Crystals of space group Pmn2_1 compared by density of states near the Fermi level and shear modulus

Calculated values of density of states near the Fermi level and shear modulus are tabulated for 15 crystals of space group Pmn2_1. The method is PBEsol and the unnamed program.

```
crystal   DOS within 0.2 eV of the Fermi level (states/eV per atom)  shear modulus (GPa)
ZrTiN                                                         0.503                  105
HfPtSi2                                                       0.289                   51
PdPtSiGe                                                      0.256                   63
MnFeB2                                                        0.544                  176
TiWN                                                          0.490                  155
ZrTiSi2                                                       0.291                  102
NbWC                                                          0.439                  161
ZrHfN                                                         0.455                   95
AuSnSb                                                        0.379                   24
PtSnSb                                                        0.320                   34
CoCuGe2                                                       0.396                   57
VWC                                                           0.510                  167
TiNiGe2                                                       0.421                   42
HfTiB2                                                        0.508                  180
WMoC                                                          0.529                  174
```

The highest density of states near the Fermi level belongs to MnFeB2 (0.544 states/eV per atom) and the lowest to PdPtSiGe (0.256 states/eV per atom). Where the density of states near the Fermi level is higher, the shear modulus is mostly higher too. The tendency does not hold for AuSnSb and PdPtSiGe. Although AuSnSb has the higher density of states near the Fermi level of the two (0.379 states/eV per atom, 0.256 states/eV per atom), its shear modulus of 24 GPa is lower than the 63 GPa of PdPtSiGe.